## Crystals of space group Imm2: calculated volume per atom, Poisson's ratio and bulk modulus

Below, 17 crystals of space group Imm2 are listed together with their volume per atom, Poisson's ratio and bulk modulus, which were obtained from PET-OMat-S calculations in UPET 0.3.1.

| crystal | volume per atom (Å³) | Poisson's ratio | bulk modulus (GPa) |
|---|---|---|---|
| AlGaInSb3 | 32.2 | 0.2689 | 42.2 |
| Au2GeTe3 | 31.4 | 0.3806 | 46.7 |
| MgZnCd2Se4 | 27.5 | 0.3278 | 46.3 |
| AlGaInAs3 | 25.5 | 0.2615 | 57.5 |
| Ga3As2P | 22.8 | 0.2350 | 63.8 |
| Al2GaP2N | 17.1 | 0.2593 | 99.8 |
| Ti3TaAl8 | 16.0 | 0.2294 | 111.4 |
| TiNiPt | 14.0 | 0.3538 | 188.4 |
| TiSnP2N6 | 13.6 | 0.3103 | 164.9 |
| Sc2AlN3 | 13.2 | 0.3272 | 149.9 |
| VMoSn2O8 | 11.9 | 0.3154 | 195.5 |
| ZrHfNbN3 | 11.6 | 0.2976 | 257.5 |
| TaNbN2 | 11.0 | 0.2330 | 332.8 |
| Hf3VN4 | 11.0 | 0.2737 | 261.6 |
| W7MoN8 | 10.3 | 0.2711 | 373.4 |
| NbVN2 | 9.9 | 0.2216 | 320.2 |
| VWN2 | 9.5 | 0.2580 | 364.4 |

Where the bulk modulus is higher, the volume per atom is mostly smaller. This tendency is not followed by TiNiPt and Sc2AlN3. Although TiNiPt has the higher bulk modulus (188.4 GPa, compared with 149.9 GPa for Sc2AlN3), its volume per atom of 14.0 Å³ is larger than the 13.2 Å³ of Sc2AlN3.

The highest bulk modulus in the table is found for W7MoN8 (373.4 GPa), the lowest for AlGaInSb3 (42.2 GPa). A mean bulk modulus of 258.3 GPa is found for the 9 crystals that contain nitrogen, compared with 94.0 GPa for the rest.